Films that contain palladium: calculated surface energy and mean nearest-neighbour distance

I ran PBE calculations in VASP for 12 films that contain palladium, and the table gives the surface energy and mean nearest-neighbour distance that came out of them.

```
crystal,crystal structure,film,surface energy (J/m²),mean nearest-neighbour distance (Å)
Cu2Pd5(100),C2/m,16.4 Å,1.49,2.6435
TiPdSi2(100),Pmn2_1,5.9 Å,1.15,2.5044
NiPdGe2(110),Pmm2,9.7 Å,0.63,2.4527
PdPtF8(100),C2,13.5 Å,0.41,1.9245
Pd2Pt(001),I4/mmm,5.9 Å,1.56,2.7672
PdTeSe(010),C2/m,7.9 Å,0.61,2.5379
InPdSn(11-20),P3m1,3.4 Å,0.61,2.6477
LiPd2Sn(110),Heusler,4.5 Å,0.83,2.6920
NiPdSi2(010),Pmc2_1,17.8 Å,1.70,2.3492
Ag2PdO2(010),Immm,4.6 Å,0.71,2.1465
CoNiPd(11-20),P3m1,5.3 Å,1.76,2.4187
HfPdSi(010),Pnma,5.8 Å,2.23,2.5479
```

There is no clear tendency linking the surface energies and the mean nearest-neighbour distances of these crystals. I find the largest mean nearest-neighbour distance for Pd2Pt(001), 2.7672 Å, and the smallest for PdPtF8(100), 1.9245 Å.